Shown below are 7 crystals of space group R3m with their estimated Vickers hardness, formation energy, Debye temperature and longitudinal speed of sound. All values were calculated with MACE-MPA-0 using MACE.

```
crystal      estimated Vickers hardness (GPa)  formation energy (eV/atom)  elastic Debye temperature (K)  longitudinal speed of sound (km/s)
Al3Ga5As4P4                                 6                      -0.449                            372                                 5.8
Ga5As4P                                     6                      -0.362                            318                                 4.9
Al2SbAs                                     4                      -0.292                            296                                 5.0
In5AsP4                                     4                      -0.231                            264                                 4.6
GaIn3SbP3                                   4                      -0.195                            258                                 4.4
GaInAs2                                     3                      -0.269                            234                                 4.0
InBSbAs                                     3                       0.214                            224                                 3.9
```

Among these crystals, the formation energy is highest for InBSbAs and lowest for Al3Ga5As4P4, at 0.214 eV/atom and -0.449 eV/atom respectively. On the whole, the crystals whose formation energy is higher are those whose Debye temperature is lower. The trend does not hold everywhere. Compared with GaInAs2, In5AsP4 has a higher formation energy (-0.231 eV/atom against -0.269 eV/atom), but its Debye temperature is higher (264 K against 234 K). On average, the formation energy is -0.120 eV/atom for the 4 crystals that contain indium and -0.368 eV/atom for the rest.